### Crystals of three elements: density of states at the Fermi level and mean nearest-neighbour distance

The table lists density of states at the Fermi level and mean nearest-neighbour distance for 11 crystals of three elements, calculated with PBE in GPAW 26.7.0.

| crystal | DOS at the Fermi level (states/eV per atom) | mean nearest-neighbour distance (Å) |
|---|---|---|
| HfVN2 (P-3m1) | 0.46 | 2.1831 |
| HfSiN2 (P-6m2) | 0.10 | 2.1193 |
| Li2AlPd (F-43m) | 0.38 | 2.6488 |
| Sc3TlN (Pm-3m) | 0.48 | 2.4181 |
| BaCo2As2 (I4/mmm) | 0.71 | 2.5518 |
| HfRuN2 (P-3m1) | 0.72 | 2.2184 |
| Mn4Bi3As (P-6m2) | 0.47 | 2.7455 |
| GeSn2C (R3m) | 0.17 | 2.3443 |
| Si2GeC (R3m) | 0.21 | 2.0591 |
| CaFeO2 (P4/mmm) | 0.50 | 2.0788 |
| Ta2NbSi6 (C222) | 0.36 | 2.5855 |

There is no evident relation between the density of states at the Fermi level and the mean nearest-neighbour distance among the crystals listed. The 3 crystals that contain silicon have a mean density of states at the Fermi level of 0.22 states/eV per atom, the others one of 0.49 states/eV per atom. The highest density of states at the Fermi level is found for HfRuN2 and the lowest density of states at the Fermi level for HfSiN2, at 0.72 states/eV per atom and 0.10 states/eV per atom.